We start from 14 crystals that contain bismuth. For each of them the table gives the elastic constant C44 and elastic constant C12, calculated at the PET-OMat-S level with UPET 0.3.1.

\begin{tabular}{lrr}
\hline
crystal & C44 (GPa) & C12 (GPa) \\
\hline
Sr2GaBiO6 (Fm-3m) & 68 & 77.95 \\
TiFeBi2O6 (R-3) & 47 & 100.72 \\
AlBBiAs (R3m) & 36 & 38.74 \\
Ca3Ag3BiP2 (P-6) & 32 & 37.23 \\
Th2BiN2 (I4/mmm) & 26 & 63.85 \\
Al2BiP (P3m1) & 25 & 31.85 \\
Ga3BiSbP (P3m1) & 24 & 30.02 \\
Ga5Bi2Sb3 (R3m) & 21 & 22.60 \\
LaAlBi2O6 (R3) & 13 & 133.90 \\
SrHfBi6 (P4/mmm) & 12 & 42.66 \\
VFeBi (half-Heusler) & 11 & 96.62 \\
InAu2BiSb2 (R3m) & 4 & 59.11 \\
ZrCdBi2 (R-3m) & 1 & 39.58 \\
HfCdBi2 (R-3m) & 1 & 53.65 \\
\hline
\end{tabular}

Split the table into the 3 crystals that contain oxygen and the rest. The mean elastic constant C44 is 43 GPa in the first group and 18 GPa in the second. In this table the elastic constant C44 and the elastic constant C12 show no clear relation to each other.